Below are 11 point defects in crystals that contain indium. For each one the defect formation energy and density of states near the Fermi level were calculated with PBE, using GPAW 26.7.0.

```json
[
  {"crystal": "Li2LuIn", "crystal structure": "Heusler", "defect": "In vacancy, cell of 31 atoms", "defect formation energy (eV)": 3.7, "DOS within 0.4 eV of the Fermi level (states/eV per atom)": 0.39},
  {"crystal": "Sc3In", "crystal structure": "P6_3/mmc", "defect": "Sc interstitial, cell of 25 atoms", "defect formation energy (eV)": 3.2, "DOS within 0.4 eV of the Fermi level (states/eV per atom)": 1.32},
  {"crystal": "AlInB2P4", "crystal structure": "R3m", "defect": "P vacancy (next to 1 Al and 3 B), cell of 31 atoms", "defect formation energy (eV)": 2.9, "DOS within 0.4 eV of the Fermi level (states/eV per atom)": 0.13},
  {"crystal": "In3Sb2P", "crystal structure": "P3m1", "defect": "Sb vacancy (site 1 of 2), cell of 23 atoms", "defect formation energy (eV)": 2.0, "DOS within 0.4 eV of the Fermi level (states/eV per atom)": 0.19},
  {"crystal": "In", "crystal structure": "R-3m", "defect": "B interstitial, cell of 28 atoms", "defect formation energy (eV)": 2.0, "DOS within 0.4 eV of the Fermi level (states/eV per atom)": 0.46},
  {"crystal": "AlIn2P3", "crystal structure": "P-3m1", "defect": "In vacancy, cell of 23 atoms", "defect formation energy (eV)": 1.9, "DOS within 0.4 eV of the Fermi level (states/eV per atom)": 0.54},
  {"crystal": "GaIn2Te3", "crystal structure": "Immm", "defect": "Te-on-In antisite, cell of 30 atoms", "defect formation energy (eV)": 0.9, "DOS within 0.4 eV of the Fermi level (states/eV per atom)": 0.43},
  {"crystal": "Mg5In", "crystal structure": "P-62m", "defect": "Mg vacancy (next to 3 In and 9 Mg), cell of 35 atoms", "defect formation energy (eV)": 0.5, "DOS within 0.4 eV of the Fermi level (states/eV per atom)": 0.38},
  {"crystal": "InAu2SnSb2", "crystal structure": "R3m", "defect": "Au-on-Sn antisite, cell of 24 atoms", "defect formation energy (eV)": 0.1, "DOS within 0.4 eV of the Fermi level (states/eV per atom)": 0.41},
  {"crystal": "LiIn2Pt", "crystal structure": "Heusler", "defect": "Pt-on-In antisite, cell of 32 atoms", "defect formation energy (eV)": 0.0, "DOS within 0.4 eV of the Fermi level (states/eV per atom)": 0.29},
  {"crystal": "LuInAu2", "crystal structure": "Heusler", "defect": "Lu-on-In antisite, cell of 32 atoms", "defect formation energy (eV)": -0.9, "DOS within 0.4 eV of the Fermi level (states/eV per atom)": 0.39}
]
```

In this table, knowing the defect formation energy does not tell us much about the density of states near the Fermi level. The In vacancy in Li2LuIn has the highest defect formation energy in the table, 3.7 eV. The lowest defect formation energy belongs to the Lu-on-In antisite in LuInAu2, with -0.9 eV.